# Crystals of space group Pm-3n: lattice parameter a, minimum optical phonon frequency and density

Here are lattice parameter a, minimum optical phonon frequency and density for 9 crystals of space group Pm-3n. The calculations used r2SCAN and were carried out in the unnamed code. The mean atomic mass is not a result of the calculations. It follows from the formula.

\begin{tabular}{lrrrr}
\hline
crystal & a (Å) & min. optical phonon at Γ (cm⁻¹) & mean atomic mass (u) & density (g/cm³) \\
\hline
Ta3Sb & 5.27 & 89.6 & 166 & 15.09 \\
MgTa3 & 5.26 & 33.6 & 142 & 12.94 \\
Ta3Au & 5.21 & 78.5 & 185 & 17.37 \\
Ti3Ir & 5.00 & 97.7 & 84 & 8.95 \\
OsMo3 & 4.97 & 88.4 & 120 & 12.94 \\
V3Pt & 4.78 & 95.7 & 87 & 10.56 \\
V3Ir & 4.76 & 138.8 & 86 & 10.65 \\
V3Ge & 4.74 & 144.6 & 56 & 7.05 \\
V3Co & 4.62 & 171.2 & 53 & 7.15 \\
\hline
\end{tabular}

Crystals with a higher minimum optical phonon frequency mostly have a lower mean atomic mass. Ta3Sb and MgTa3 run against this tendency. The minimum optical phonon frequency of Ta3Sb is higher, at 89.6 cm⁻¹ against 33.6 cm⁻¹. Yet its mean atomic mass is higher, at 166 u against 142 u. For the 4 crystals that contain vanadium, the minimum optical phonon frequency averages 137.6 cm⁻¹. For all others it averages 77.6 cm⁻¹.